Crystals that contain iron: volume per atom, density of states near the Fermi level and net spin moment per atom

The values in this table are calculated volume per atom, density of states near the Fermi level and net spin moment per atom for 9 crystals that contain iron, obtained with PBEsol as implemented in VASP.

| crystal | volume per atom (Å³) | DOS within 0.2 eV of the Fermi level (states/eV per atom) | net moment per atom (μB) |
|---|---|---|---|
| MnFeCoNi (P2/m) | 10.354 | 1.4 | 0.99 |
| FeCo4Ni3 (P3m1) | 10.447 | 1.1 | 1.33 |
| Fe2Ni4PtIr (Pmm2) | 11.817 | 1.0 | 1.14 |
| InFe2AgTe4 (I-42m) | 28.783 | 0.9 | 0.00 |
| ZrHfFe4 (F-43m) | 13.650 | 0.9 | 0.98 |
| Fe6CoPd (Amm2) | 11.713 | 0.8 | 2.24 |
| FeAu3 (C2/m) | 15.836 | 0.7 | 0.76 |
| Ti3Fe5 (Im-3m) | 11.908 | 0.7 | 0.54 |
| TiFePd6 (P4/mmm) | 14.241 | 0.6 | 0.56 |

Across the table, the net spin moment per atom tends to be smaller in crystals whose volume per atom is larger. Compare Fe6CoPd and MnFeCoNi: the volume per atom is 11.713 Å³ for Fe6CoPd and 10.354 Å³ for MnFeCoNi, while the net spin moment per atom is 2.24 μB and 0.99 μB. So the crystal with the larger volume per atom here has the larger net spin moment per atom.